**Comparing change in volume per atom and distance to the site's neighbours in point defects in crystals that contain phosphorus**

Using UPET 0.3.1 with PET-OMat-S, the change in volume per atom and distance to the site's neighbours were calculated for 8 point defects in crystals that contain phosphorus. The table below shows what came out.

| crystal | crystal structure | defect | change in volume (%) | mean distance to neighbours (Å) |
|---|---|---|---|---|
| ZnSnP2 | I-42d | Ge-doped, cell of 40 atoms | −1.2 | 2.38 |
| InPt5P | P4/mmm | Zn-doped, cell of 28 atoms | −1.2 | 2.83 |
| Al4AsP3 | Pm | 12.5% Zn | 0.0 | 2.41 |
| Al3GaPN3 | P3m1 | 8.33% Zn | 0.6 | 2.06 |
| Al5GaP6 | Pm | Se-doped, cell of 24 atoms | 0.8 | 2.53 |
| RuWP2 | Pmn2_1 | 12.5% Zr | 2.0 | 2.61 |
| NiSi3P4 | I-42m | In-doped, cell of 32 atoms | 2.4 | 2.51 |
| CaCuP | P6_3/mmc | Mg-doped, cell of 24 atoms | 2.6 | 2.44 |

Sorting the crystals by change in volume per atom does not bring any order into the distance to the site's neighbours. In this table, the two properties are not clearly related.